Crystals that contain titanium: calculated volumes per atom

The table below collects the calculated volumes per atom of 10 crystals that contain titanium, obtained with HSE06 in the unnamed plane-wave code. Mean atomic masses are taken from the formula rather than from the calculations.

```
crystal            mean atomic mass (u)  volume per atom (Å³)
TiWSiC3 (P3m1)                       49                11.971
Ti5Al2C3 (R-3m)                      33                12.980
Ti2AlMo (P4/mmm)                     55                15.973
TiAu8 (I4/mmm)                      180                17.386
TiCu3 (Fm-3m)                        60                12.909
MgTiO3 (R-3)                         24                10.181
Ti3SnO8 (Immm)                       33                10.733
TiMnIrGe (F-43m)                     92                13.223
TiSn (NiAs type)                     83                21.997
Sr2TiRuO6 (Fm-3m)                    42                11.863
```

The volume per atom ranges from 10.181 Å³ for MgTiO3 to 21.997 Å³ for TiSn. Broadly, the mean atomic mass and the volume per atom move in the same direction: the higher the one, the larger the other, with some exceptions. One exception is TiWSiC3: its mean atomic mass is higher than that of Ti5Al2C3 (49 u against 33 u), yet its volume per atom, 11.971 Å³, is smaller than that of Ti5Al2C3, 12.980 Å³.